**Point defects in crystals that contain tungsten: computed distance to the site's neighbours, change in volume per atom and density of states near the Fermi level**

I calculated the distance to the site's neighbours, change in volume per atom and density of states near the Fermi level of 19 point defects in crystals that contain tungsten with rev-vdW-DF2 in VASP. The results are in the table.

| crystal | crystal structure | defect | mean distance to neighbours (Å) | change in volume (%) | DOS within 0.4 eV of the Fermi level (states/eV per atom) |
|---|---|---|---|---|---|
| TaWTe2Se2 | P3m1 | 12.5% N, +2% biaxial strain in the (0001) plane | 2.0152 | -0.4 | 0.45 |
| WSnO5 | Pmma | 5% H | 2.0414 | 2.4 | 0.16 |
| VWSe2S2 | P3m1 | 12.5% P | 2.3218 | 0.0 | 0.35 |
| TaWSe2S2 | P3m1 | P-doped, cell of 24 atoms | 2.4269 | -0.1 | 0.48 |
| TaWSeS3 | P3m1 | P-doped, cell of 36 atoms | 2.4325 | -0.4 | 0.46 |
| TiWTe2Se2 | P-6m2 | 25% P | 2.4343 | -1.9 | 0.67 |
| TaWMo2Se8 | P-6m2 | Cr-doped, cell of 36 atoms | 2.4667 | -0.7 | 0.24 |
| TaWSe4 | P-6m2 | 25% As, +0.5% biaxial strain in the (0001) plane | 2.5307 | -5.2 | 0.62 |
| TiWMoS6 | P3m1 | 4.17% As | 2.5529 | -0.4 | 0.31 |
| ReW2MoSe8 | Pmm2 | As-doped, cell of 24 atoms | 2.5615 | -1.8 | 0.35 |
| TaWTeSe3 | P3m1 | Fe-doped, cell of 24 atoms | 2.5630 | -1.0 | 0.49 |
| W3MoTe4Se4 | Pm | 12.5% Br | 2.6043 | -0.9 | 0.31 |
| NbWTe2S2 | P-6m2 | In-doped, cell of 24 atoms | 2.6299 | 4.2 | 0.70 |
| TaWS4 | P-3m1 | Br-doped, cell of 36 atoms | 2.6553 | 0.8 | 0.31 |
| WMoTe4 | Pmn2_1 | 12.5% As | 2.6625 | -3.9 | 0.36 |
| HfWSe2S2 | P3m1 | Sb-doped, cell of 24 atoms | 2.7228 | 1.1 | 0.21 |
| PtWTeS3 | P3m1 | In-doped, cell of 24 atoms | 2.7796 | 2.1 | 0.68 |
| Nb2W2SeS7 | P3m1 | 4.76% Sb | 2.9502 | 1.5 | 0.39 |
| NbW3SeS7 | P3m1 | Bi-doped, cell of 48 atoms | 3.0447 | 0.8 | 0.16 |

Sorting by distance to the site's neighbours does not sort the change in volume per atom in any recognizable way.